**Computed volume per atom and Poisson's ratio for crystals of space group R3**

Using SevenNet at the SevenNet-0 level, I obtained the volume per atom and Poisson's ratio of 18 crystals of space group R3, as listed below.

\begin{tabular}{lrr}
\hline
crystal & volume per atom (Å³) & Poisson's ratio \\
\hline
Mg2ZrTiO6 & 11.2 & 0.308 \\
ScGa2InO6 & 11.3 & 0.328 \\
MgZn3Cd2O6 & 13.8 & 0.372 \\
Sc2GaInS6 & 21.0 & 0.354 \\
ScAlGaInSe6 & 23.7 & 0.382 \\
Li2TaSbO6 & 10.8 & 0.220 \\
Li7TiO6 & 9.3 & 0.289 \\
FeRuBi2O6 & 13.2 & 0.355 \\
MgHf2ZnO6 & 11.8 & 0.337 \\
ZnPdPb2O6 & 13.1 & 0.341 \\
ScAlInBiO6 & 13.6 & 0.308 \\
ZrHf3WMoN6 & 11.2 & 0.324 \\
Sc2GaInO6 & 11.8 & 0.326 \\
Mg2HfSiO6 & 10.3 & 0.274 \\
BaCaScNbO6 & 13.8 & 0.279 \\
Sc2GaInSe6 & 24.6 & 0.387 \\
Ti2ZnNiO6 & 10.5 & 0.349 \\
Sc2AlGaO6 & 10.5 & 0.305 \\
\hline
\end{tabular}

- The Poisson's ratio ranges from 0.220 for Li2TaSbO6 up to 0.387 for Sc2GaInSe6.
- In most cases, the crystal with the larger volume per atom also has the higher Poisson's ratio.
- One counterexample is BaCaScNbO6 compared with Ti2ZnNiO6. Its volume per atom is larger (13.8 Å³ versus 10.5 Å³), while its Poisson's ratio is lower (0.279 versus 0.349).
- For Mg2HfSiO6 the volume per atom is 10.3 Å³, for Ti2ZnNiO6 it is 10.5 Å³, nearly the same value. The Poisson's ratio, in contrast, is 0.274 for Mg2HfSiO6 and 0.349 for Ti2ZnNiO6.